Using VASP and PBEsol, we calculated the gap between filled and empty levels and maximum atomic spin moment for 13 point defects in crystals that contain aluminium, and the table shows the results.

| crystal | crystal structure | defect | gap between filled and empty levels (eV) | max. spin moment of an atom (μB) |
|---|---|---|---|---|
| ZnAlGaO4 | Imma | Li-doped, cell of 28 atoms | 0.00 | 0.101 |
| MgAlGaO4 | R3m | Mg-on-Al antisite, cell of 28 atoms | 0.00 | 0.103 |
| Al4AsP3 | Pm | Al-on-P antisite (site 1 of 3), cell of 32 atoms | 0.03 | 0.164 |
| Li3Al2GaO6 | C2/m | Pb-doped, cell of 36 atoms | 0.00 | 0.248 |
| GaAlP2 | R3m | Ga vacancy, +4.5% biaxial strain in the (0001) plane, cell of 27 atoms | 0.00 | 0.253 |
| AlInO3 | P6_3/mmc | In vacancy, cell of 29 atoms | 0.00 | 0.284 |
| LiAlO2 | R-3m | Ge-doped, +1% biaxial strain in the (0001) plane, cell of 52 atoms | 0.28 | 0.341 |
| Al2O3 | R-3 | 6.25% Ge | 0.07 | 0.356 |
| Al3GaIn2N6 | Cm | Al vacancy (site 1 of 3), cell of 35 atoms | 0.00 | 0.435 |
| ScAl2InN4 | P3m1 | In vacancy, cell of 31 atoms | 0.04 | 0.488 |
| Al3GaO6 | Cm | far pair of N dopants, cell of 30 atoms | 0.89 | 0.548 |
| YAlO3 | R32 | 12.5% Ti | 0.57 | 0.718 |
| AlN | wurtzite | Mn-doped, cell of 72 atoms | 0.08 | 3.367 |

A larger gap between filled and empty levels mostly comes with a larger maximum atomic spin moment. Not every crystal fits. The Al-on-P antisite in Al4AsP3 has a gap between filled and empty levels of 0.03 eV and the Al vacancy in Al3GaIn2N6 one of 0.00 eV, so the gap between filled and empty levels of the Al-on-P antisite in Al4AsP3 is larger. Yet the maximum atomic spin moment of the Al-on-P antisite in Al4AsP3 is smaller: 0.164 μB against 0.435 μB.